Crystals that contain antimony: computed elastic constant C11, elastic constant C12 and maximum zone-centre phonon frequency without LO shift

The table lists the elastic constant C11, elastic constant C12 and maximum zone-centre phonon frequency without LO shift of 14 crystals that contain antimony, which we calculate with PET-OMAD-S in UPET 0.3.1. The column for the mean atomic mass follows from each formula and needs no calculation.

| crystal | structure | mean atomic mass (u) | C11 (GPa) | C12 (GPa) | max. phonon at Γ, no LO shift (cm⁻¹) |
|---|---|---|---|---|---|
| TiCoSb | half-Heusler | 76 | 265.6 | 93.59 | 248 |
| PtSb2 | Pa-3 | 146 | 184.3 | 68.15 | 189 |
| Al6SbAs4P | R3 | 51 | 117.1 | 48.13 | 404 |
| Ga3SbP2 | P3m1 | 65 | 115.0 | 42.72 | 353 |
| Ga7Sb4As3 | R3m | 86 | 97.4 | 31.38 | 248 |
| GaIn4SbAs4 | R3m | 95 | 93.3 | 34.79 | 241 |
| GaSbAsP | R3m | 74 | 77.6 | 29.63 | 341 |
| GaIn2Sb3 | I-4m2 | 111 | 77.6 | 20.98 | 199 |
| AlSb | zinc blende | 74 | 74.4 | 34.00 | 309 |
| Zn2PbSbP | P4mm | 98 | 57.2 | 28.60 | 223 |
| NaAg2SbS4 | I-42m | 61 | 55.2 | 41.33 | 350 |
| Au5Sb | R32 | 184 | 47.1 | 216.59 | 129 |
| K3SbS3 | R3c | 48 | 41.4 | 15.84 | 320 |
| Mg2Sb | antifluorite | 57 | 27.9 | 44.37 | 176 |

Al6SbAs4P gives the highest maximum zone-centre phonon frequency without LO shift, 404 cm⁻¹. At the other end, Au5Sb gives 129 cm⁻¹. The maximum zone-centre phonon frequency without LO shift and the mean atomic mass tend to run in opposite directions: where the maximum zone-centre phonon frequency without LO shift is higher, the mean atomic mass is usually lower. A case that does not fit is the comparison of Ga7Sb4As3 (maximum zone-centre phonon frequency without LO shift 248 cm⁻¹, mean atomic mass 86 u) with Mg2Sb (maximum zone-centre phonon frequency without LO shift 176 cm⁻¹, mean atomic mass 57 u), where the higher maximum zone-centre phonon frequency without LO shift is accompanied by a higher mean atomic mass. Grouping the 4 crystals that contain phosphorus gives a mean maximum zone-centre phonon frequency without LO shift of 330 cm⁻¹. Outside this group the mean is 241 cm⁻¹.